### Point defects in crystals that contain zinc: distance to the site's neighbours and change in volume per atom

The table lists the distance to the site's neighbours and change in volume per atom of 13 point defects in crystals that contain zinc. All values were calculated with SevenNet-l3i5 in SevenNet.

```
crystal     crystal structure                      defect  mean distance to neighbours (Å)  change in volume (%)
ZnCd2TeSe2               P3m1                      25% Bi                           2.9651                   4.5
Zn2CdTe3               P6_3mc  In-doped, cell of 36 atoms                           2.8727                   1.3
Zn2InCuSe4              I-42m  Hg-doped, cell of 32 atoms                           2.6896                   2.6
MgZnSe2                  R-3m  Ga-doped, cell of 28 atoms                           2.6632                   0.3
ZnCdSeS                  P3m1                      25% In                           2.6113                   4.5
NaZnAs                 P4/nmm  Cu-doped, cell of 24 atoms                           2.6006                  −1.6
ZnCu2SiSe4                I-4  Au-doped, cell of 32 atoms                           2.5817                   0.8
Zn6SeS5                  P3m1  Cd-doped, cell of 36 atoms                           2.5352                   1.5
ZnAg2SiS4                  Pc  Sb-doped, cell of 32 atoms                           2.4430                   2.8
ZnWO4                    P2/c  Cl-doped, cell of 24 atoms                           2.3093                   7.9
InGaZnO4                  R3m   F-doped, cell of 28 atoms                           2.2169                   1.7
Mg3ZnO4                  C2/m  Ga-doped, cell of 32 atoms                           2.1733                   1.5
Mg3Zn2O5                 R-3m   N-doped, cell of 40 atoms                           2.1032                  −0.2
```

A crystal's distance to the site's neighbours gives no clear hint of its change in volume per atom in this set. The distance to the site's neighbours is almost equal for ZnCdSeS with 25% In and Cu-doped NaZnAs, at 2.6113 Å and 2.6006 Å. The change in volume per atom is not. It is 4.5 % for ZnCdSeS with 25% In and −1.6 % for Cu-doped NaZnAs. The largest change in volume per atom in the table belongs to Cl-doped ZnWO4, with 7.9 %. The smallest belongs to Cu-doped NaZnAs, with −1.6 %.